The table below gives the ionisation energy, electron affinity and band gap of 14 films with (100) faces, all calculated with AM05 in SIESTA. Bear in mind that the structures were relaxed with a different method, PBEsol, before these runs.

| crystal | crystal structure | film | ionisation energy (eV) | electron affinity (eV) | band gap (eV) |
|---|---|---|---|---|---|
| Ba2CaB2O6(100) | C2/m | 4.2 Å | 3.080 | 0.41 | 2.67 |
| ScGaN2(100) | Pmn2_1 | 10.0 Å | 4.264 | 1.61 | 2.65 |
| Sr2Zn2AsPF2(100) | – | 8 Å, P at the surface | 3.250 | 1.79 | 1.46 |
| Sr2Zn2BiAsF2(100) | – | 8 Å, Bi at the surface | 2.516 | 2.27 | 0.24 |
| MgSiN2(100) | Pna2_1 | 7.9 Å | 4.580 | 2.30 | 2.28 |
| MgZn2S3(100) | I-4m2 | 7.7 Å | 6.193 | 3.17 | 3.02 |
| In5BiSb4(100) | Imm2 | 4.7 Å | 4.556 | 3.42 | 1.13 |
| Zn2CdSeS2(100) | Imm2 | 5.9 Å | 5.759 | 3.53 | 2.23 |
| SiO2(100) | rutile | 18.9 Å | 8.405 | 3.94 | 4.46 |
| GaIn2As3(100) | Imm2 | 6.3 Å | 4.814 | 4.40 | 0.41 |
| NbCrO4(100) | I-4m2 | 3.9 Å | 4.930 | 4.55 | 0.38 |
| InHO2(100) | Pmn2_1 | 9.9 Å | 6.396 | 4.75 | 1.65 |
| HfTiO4(100) | P2_1 | 9.7 Å | 7.141 | 4.79 | 2.35 |
| NbMnO4(100) | I-4m2 | 3.9 Å | 6.136 | 5.21 | 0.93 |

SiO2(100) has the highest ionisation energy in the table, at 8.405 eV, and Sr2Zn2BiAsF2(100) the lowest, at 2.516 eV. The table suggests that the ionisation energy tends to be higher in crystals whose electron affinity is larger, at least as a rule. There are exceptions, such as GaIn2As3(100) compared with MgZn2S3(100). The electron affinity is larger for GaIn2As3(100), at 4.40 eV rather than 3.17 eV, and yet the ionisation energy is lower, at 4.814 eV rather than 6.193 eV. The 3 crystals that contain arsenic have a mean ionisation energy of 3.527 eV, compared with 5.585 eV for the rest.